Below are 17 crystals that contain scandium. The effective electron mass, effective hole mass and minimum direct gap in the table come from LDA calculations run in CP2K 2026.2. Before these calculations, the structures had been relaxed with PBEsol. The calculations do not produce the mean atomic mass. It is taken from the formula. The calculations do not settle whether each of these crystals can be made. Some are paper structures only.

| crystal | structure | mean atomic mass (u) | electron mass (mₑ) | hole mass (mₑ) | minimum direct gap (eV) |
|---|---|---|---|---|---|
| ScInN2 | R-3m | 46.9 | 0.69 | 0.40 | 2.591 |
| Sc2GaN3 | P-3m1 | 33.6 | 0.39 | 0.62 | 1.898 |
| Sc3AlN4 | P-6m2 | 27.2 | 0.45 | 0.37 | 1.557 |
| LaScO3 | C2/c | 46.4 | 0.91 | 0.85 | 3.912 |
| Sc4InN5 | Immm | 36.5 | 0.29 | 0.47 | 0.692 |
| ScAlInN3 | Imm2 | 38.1 | 0.52 | 0.52 | 2.022 |
| Sc2Al3BN6 | Cm | 22.1 | 1.28 | 3.95 | 3.007 |
| ScInN2 | I4_1/amd | 46.9 | 0.21 | 0.53 | 1.732 |
| ScGa2In3P6 | Cm | 59.6 | 0.11 | 0.23 | 0.822 |
| LaYSc2O6 | Cm | 41.4 | 1.36 | 1.77 | 3.349 |
| LaSc5GaN7 | Cm | 38.0 | 0.28 | 0.78 | 0.693 |
| ScGaBi2O6 | R-3 | 62.9 | 0.45 | 1.56 | 2.500 |
| ScCu3S3 | R-3 | 47.4 | 0.81 | 0.37 | 1.082 |
| ScInN2 | P-3m1 | 46.9 | 0.36 | 0.40 | 1.009 |
| Sc2InN3 | C2/m | 41.1 | 0.40 | 0.43 | 1.223 |
| ScAl2BiO6 | I-42m | 40.4 | 0.29 | 0.97 | 2.340 |
| YScAl2N4 | P4/mmm | 30.5 | 0.25 | 0.26 | 0.344 |

There is a tendency for the minimum direct gap to be larger where the effective electron mass is larger. ScCu3S3 and ScAl2BiO6 go against this: the effective electron mass of ScCu3S3 is larger (0.81 mₑ against 0.29 mₑ), yet its minimum direct gap is smaller (1.082 eV against 2.340 eV). Averaged over the 3 entries that contain lanthanum, the effective electron mass is 0.85 mₑ. The remaining crystals average 0.46 mₑ.